The following table collects formation energies for 11 crystals that contain niobium. These are calculated values, obtained with SevenNet-0 using SevenNet. The mean atomic mass follows from the formula alone, so it is not among the calculated results.

```
crystal    structure  formation energy (eV/atom)  mean atomic mass (u)
Sr2ZrNbO6       C2/m                      -3.004                 45.54
Sr2TiNbO6       I4/m                      -2.997                 41.20
Li2TaNbO6         R3                      -2.629                 38.37
K2TaNbO6         R3m                      -2.588                 44.80
LiTaNbHO6         R3                      -2.234                 37.78
TaNbN2         P-62m                      -1.011                 75.47
Li2TaNbS6         R3                      -0.953                 48.01
Nb4CN3          Pmmm                      -0.854                 53.21
NbP2            C2/m                      -0.704                 51.62
BaNbMnAs2      I-4m2                      -0.607                 87.00
Ti3Nb         I4/mmm                       0.028                 59.13
```

If we compare the formation energy with the mean atomic mass, we see a general tendency for a higher formation energy to come with a higher mean atomic mass. LiTaNbHO6 and Sr2ZrNbO6 are one example that goes against this tendency. LiTaNbHO6 has the higher formation energy (-2.234 eV/atom against -3.004 eV/atom), but its mean atomic mass is lower: 37.78 u against 45.54 u. The mean formation energy is -2.690 eV/atom for the 5 crystals that contain oxygen, and -0.683 eV/atom for those that do not. The formation energy of Ti3Nb, 0.028 eV/atom, is the highest in the table, while that of Sr2ZrNbO6, -3.004 eV/atom, is the lowest.